### Data: mean nearest-neighbour distance and density of crystals of space group P3m1

The table lists mean nearest-neighbour distance and density for 11 crystals of space group P3m1, calculated with r2SCAN+rVV10 in VASP. Mean atomic mass: from the formula, not from the calculations.

```
crystal      mean nearest-neighbour distance (Å)  density (g/cm³)  mean atomic mass (u)
Zr2Si4GeC5                                  1.99              4.5                 35.62
Ga3B3SbN5                                   1.74              5.7                 36.12
Al2TeSe                                     2.55              3.9                 65.13
Nb2TeS3                                     2.53              5.3                 68.27
Sn2TeSeS2                                   2.68              5.4                 84.69
Zr3Ge2Pb3C4                                 2.30              7.5                 90.71
LiInTe2                                     2.79              5.3                 94.24
TaPbC2                                      2.05             10.2                103.04
Zr2Ta                                       2.91              9.5                121.13
Ag2PbBiI                                    2.93              8.2                151.76
PbI2                                        3.24              6.0                153.67
```

Crystals with a higher density mostly have a higher mean atomic mass as well. One exception: TaPbC2, with density 10.2 g/cm³, has a mean atomic mass of 103.04 u, while PbI2, with density 6.0 g/cm³, has 153.67 u. So TaPbC2 has the higher density but its mean atomic mass is lower. Although the atoms of PbI2 are heavier on average, it is the less dense of the two. The reason is its larger volume per atom: 42.670 Å³, compared with 16.736 Å³ for TaPbC2. The 4 crystals that contain tellurium have a mean density of 5.0 g/cm³, the others one of 7.4 g/cm³. The density of TaPbC2, 10.2 g/cm³, is the highest in the table. That of Al2TeSe, 3.9 g/cm³, is the lowest.